**Crystals of the WC type and their calculated maximum zone-centre phonon frequency without LO shift, lattice parameter c and mean nearest-neighbour distance**

This table reports calculated maximum zone-centre phonon frequency without LO shift, lattice parameter c and mean nearest-neighbour distance for 18 crystals of the WC type. The calculations used PET-OMat-S in UPET.

| crystal | max. phonon at Γ, no LO shift (cm⁻¹) | c (Å) | mean nearest-neighbour distance (Å) |
|---|---|---|---|
| RuMo | 170.6 | 4.44 | 2.7346 |
| AlCo | 384.0 | 3.81 | 2.4734 |
| WSi | 400.1 | 3.59 | 2.5327 |
| WC | 613.1 | 2.85 | 2.2107 |
| WGe | 278.1 | 3.78 | 2.6108 |
| NbCu | 223.1 | 4.65 | 2.7818 |
| VSe | 272.2 | 3.31 | 2.5405 |
| ZrSe | 231.1 | 3.66 | 2.7571 |
| AlPt | 301.8 | 3.95 | 2.6203 |
| ErSc | 170.0 | 5.37 | 3.3431 |
| YTe | 169.9 | 4.06 | 3.1214 |
| NbN | 530.2 | 2.89 | 2.2470 |
| AlAg | 248.3 | 4.44 | 2.8016 |
| TiC | 414.4 | 2.71 | 2.2125 |
| TiSe | 276.6 | 3.41 | 2.6092 |
| AlRh | 349.0 | 3.90 | 2.5696 |
| AlCu | 305.2 | 4.07 | 2.5884 |
| TiAl | 349.9 | 4.63 | 2.8505 |

In most cases, the mean nearest-neighbour distance is smaller where the maximum zone-centre phonon frequency without LO shift is higher. TiAl and VSe run counter to this trend. The maximum zone-centre phonon frequency without LO shift is 349.9 cm⁻¹ for TiAl and 272.2 cm⁻¹ for VSe, whereas the mean nearest-neighbour distance is 2.8505 Å and 2.5405 Å, so that the mean nearest-neighbour distance of TiAl is larger despite its higher maximum zone-centre phonon frequency without LO shift.